## Calculated mean nearest-neighbour distance and density for crystals of four elements

We calculated mean nearest-neighbour distance and density for 10 crystals of four elements with SevenNet-0, using SevenNet, and put the results in the table below. The mean atomic mass follows directly from the chemical formula, so no calculation was needed for it.

| crystal | structure | mean atomic mass (u) | mean nearest-neighbour distance (Å) | density (g/cm³) |
|---|---|---|---|---|
| ZrTiAl4O10 | Amm2 | 25.4 | 1.88 | 3.84 |
| Ti2NbVS8 | Pmmm | 41.3 | 2.39 | 3.51 |
| YSc3In4O12 | R3 | 43.8 | 2.12 | 5.58 |
| ScGaIn2N4 | Cm | 50.0 | 2.06 | 5.70 |
| NaHf2HO5 | Cm | 51.2 | 1.82 | 6.61 |
| TaNbVN3 | P3m1 | 61.1 | 2.17 | 9.65 |
| AlCdAsS | R3m | 61.6 | 2.41 | 4.20 |
| Sb2POF | P4/nmm | 61.9 | 2.47 | 5.76 |
| LaIn4Bi3O12 | Pm | 70.9 | 2.22 | 8.21 |
| CeGaNi2As | I4mm | 80.4 | 2.53 | 7.93 |

The range of mean nearest-neighbour distance runs from 1.82 Å for NaHf2HO5 up to 2.53 Å for CeGaNi2As. Roughly speaking, crystals with a higher mean atomic mass tend to have a larger mean nearest-neighbour distance too. It doesn't hold for NaHf2HO5 compared with Ti2NbVS8. Its mean atomic mass is higher (51.2 u against 41.3 u), yet its mean nearest-neighbour distance, at 1.82 Å, is smaller than that of Ti2NbVS8, at 2.39 Å.